A worked example: Fermi velocity and density of states near the Fermi level in crystals of the WC type

We calculated the Fermi velocity and density of states near the Fermi level of 20 crystals of the WC type with r2SCAN, running the calculations in GPAW. The table gathers the results. The structures used here were relaxed beforehand with PBEsol, another method. Note the difference in origin: the mean atomic mass follows from the formula, not from the calculations.

| crystal | mean Fermi velocity (×10⁵ m/s) | DOS within 0.2 eV of the Fermi level (states/eV per atom) | mean atomic mass (u) |
|---|---|---|---|
| ZnAl | 15.319 | 0.336 | 46.18 |
| SiSb | 13.616 | 0.478 | 74.92 |
| AlHg | 13.295 | 0.395 | 113.79 |
| AlAg | 10.387 | 0.217 | 67.43 |
| WN | 7.413 | 0.483 | 98.92 |
| WP | 7.209 | 0.352 | 107.41 |
| MoP | 6.565 | 0.360 | 63.46 |
| MoN | 6.483 | 0.525 | 54.98 |
| MoC | 5.959 | 0.193 | 53.98 |
| NbAg | 5.805 | 0.771 | 100.39 |
| NbNi | 4.221 | 0.794 | 75.80 |
| ZnCo | 4.207 | 0.651 | 62.16 |
| NbRu | 4.207 | 1.140 | 96.99 |
| ZrHf | 3.873 | 0.743 | 134.86 |
| CrC | 3.857 | 0.289 | 32.00 |
| TaC | 3.857 | 0.775 | 96.48 |
| NbP | 3.459 | 0.207 | 61.94 |
| YTe | 2.819 | 1.284 | 108.25 |
| HfV | 2.499 | 1.147 | 114.72 |
| TiS | 2.436 | 0.153 | 39.96 |

Sort the rows by density of states near the Fermi level and the mean atomic mass mostly climbs along with it, so a higher density of states near the Fermi level usually means a higher mean atomic mass. The trend breaks for NbNi and AlHg: NbNi has a higher density of states near the Fermi level (0.794 states/eV per atom, against 0.395 states/eV per atom for AlHg), but the mean atomic mass of NbNi is lower, at 75.80 u against 113.79 u.